**Table of band gaps: crystals of space group Cm**

I ran HSE06 calculations in VASP for 10 crystals of space group Cm and collected their band gaps in the table below. The structures were relaxed beforehand with PBEsol, not with the method used here. Mean atomic mass is taken from the formula and is not an output of the runs.

| crystal | mean atomic mass (u) | band gap (eV) |
|---|---|---|
| MgHfAl4N6 | 32.9 | 4.91 |
| YAl2GaN4 | 33.6 | 3.39 |
| Sc2GaIn3N6 | 49.0 | 2.22 |
| AlGaIn4As5P | 80.1 | 0.97 |
| Na2LiSc3N3Cl3 | 28.0 | 4.74 |
| Mg2CdHgTe4 | 109.0 | 1.81 |
| Ge3SnTe4 | 105.9 | 0.48 |
| Hf4TeSe7 | 116.2 | 0.62 |
| Si5Ge2 | 40.8 | 1.15 |
| Ba3SrMg2P3Cl3 | 62.3 | 0.74 |

On the whole, the band gap is smaller where the mean atomic mass is higher. An exception is Mg2CdHgTe4: its mean atomic mass is higher than that of Ba3SrMg2P3Cl3 (109.0 u against 62.3 u), yet its band gap is larger (1.81 eV against 0.74 eV).